Below are 20 crystals of space group Pm-3m that contain bromine. For each, lattice parameter a and Young's modulus were calculated with PBEsol, using Quantum ESPRESSO.

```
crystal,a (Å),Young's modulus (GPa)
Li3AgBr4,5.5376,40.3
NaLi3Br4,5.5717,40.9
LiAg3Br4,5.6484,32.8
K4BrF3,5.7879,33.0
Ca3AsBr3,5.8561,60.5
RbAg3Br4,5.9643,27.8
K4H3Br,6.0322,24.3
Na4IBr3,6.0742,27.9
RbNa3Br4,6.2641,24.3
K3AgBr4,6.2943,24.0
K3LiBr4,6.3483,23.4
Rb3AgBr4,6.5611,20.3
Rb4BrCl3,6.6261,20.4
Rb4Br3F,6.6629,19.8
Rb4Br3Cl,6.7756,18.6
CsRb3Br4,6.9461,16.8
Rb4IBr3,6.9762,16.5
Cs3LiBr4,6.9764,16.1
Cs3RbBr4,7.1174,15.3
Rb4I3Br,7.1971,14.5
```

The Young's modulus is highest for Ca3AsBr3 (60.5 GPa) and lowest for Rb4I3Br (14.5 GPa). Crystals with a higher Young's modulus mostly have a smaller lattice parameter a. Ca3AsBr3 and Li3AgBr4 break the trend. The Young's modulus is higher for Ca3AsBr3 (60.5 GPa) than for Li3AgBr4 (40.3 GPa). The lattice parameter a is larger for Ca3AsBr3 (5.8561 Å) than for Li3AgBr4 (5.5376 Å). Split the table by whether the crystals contain rubidium. The 10 that do have a mean Young's modulus of 19.4 GPa. The others have a mean of 32.3 GPa.